The table below lists the surface energy and mean nearest-neighbour distance of 10 films with (100) faces that contain phosphorus. All values were calculated with MACE-MPA-0 in MACE.

```
crystal	crystal structure	film	surface energy (J/m²)	mean nearest-neighbour distance (Å)
CaGeBP(100)	P4/nmm	8.0 Å	0.58	2.1879
FeCo2WP2(100)	Pmn2_1	5.4 Å	2.10	2.2493
Ga5AsP4(100)	Imm2	3.9 Å	0.64	2.3293
Ga2AsP(100)	C2/m	19.7 Å	0.71	2.3716
Ru2SbP(100)	Pmn2_1	6.3 Å	1.21	2.3782
Al2GaAs2P(100)	I-4m2	8.0 Å	0.64	2.4025
NbP2(100)	C2/m	11.6 Å	1.82	2.4061
MoP2(100)	C2/m	7.4 Å	1.50	2.4393
WP(100)	Pnma	5.7 Å	2.27	2.4475
TiNbP2(100)	Imm2	5.0 Å	2.36	2.4594
```

As a general tendency, the surface energy is higher where the mean nearest-neighbour distance is larger. Here is one case that does not fit: the mean nearest-neighbour distance is 2.4025 Å for Al2GaAs2P(100) and 2.2493 Å for FeCo2WP2(100), while the surface energy is 0.64 J/m² for Al2GaAs2P(100) and 2.10 J/m² for FeCo2WP2(100), so Al2GaAs2P(100) has the lower surface energy of the two. For Al2GaAs2P(100), the mean nearest-neighbour distance is 2.4025 Å and the surface energy is 0.64 J/m². For NbP2(100), the mean nearest-neighbour distance is close at 2.4061 Å, but the surface energy is clearly different at 1.82 J/m².